Calculations with SevenNet-0+D3(BJ) in SevenNet 0.13.0 provided the surface energy and mean nearest-neighbour distance of the 9 films that contain arsenic listed here.

| crystal | crystal structure | film | surface energy (J/m²) | mean nearest-neighbour distance (Å) |
|---|---|---|---|---|
| GaIn2As3(010) | Cc | 12.6 Å | 0.657 | 2.5144 |
| AlGa3Sb2As2(11-20) | P3m1 | 6.3 Å | 0.606 | 2.4986 |
| Ga2InAs3(010) | Imm2 | 12.2 Å | 0.723 | 2.4771 |
| AlGa4As5(11-20) | R3m | 8.1 Å | 0.802 | 2.4355 |
| AlAs(110) | zinc blende | 6.1 Å | 0.846 | 2.4171 |
| GaInAsP(11-20) | P3m1 | 4.1 Å | 0.612 | 2.4160 |
| Al2GaAsP2(010) | Imm2 | 3.9 Å | 0.836 | 2.3276 |
| B2SbAs(11-20) | P3m1 | 5.3 Å | 1.181 | 2.0984 |
| BAsO4(100) | I-4 | 4.6 Å | 1.516 | 1.5074 |

The surface energy and the mean nearest-neighbour distance tend to run in opposite directions: a higher surface energy usually comes with a smaller mean nearest-neighbour distance. Ga2InAs3(010) and GaInAsP(11-20) run against this tendency. The surface energy is 0.723 J/m² for Ga2InAs3(010) and 0.612 J/m² for GaInAsP(11-20), but the mean nearest-neighbour distance of Ga2InAs3(010), 2.4771 Å, is larger than that of GaInAsP(11-20), 2.4160 Å. GaIn2As3(010) shows the largest mean nearest-neighbour distance in the table, 2.5144 Å, while BAsO4(100) shows the smallest, 1.5074 Å.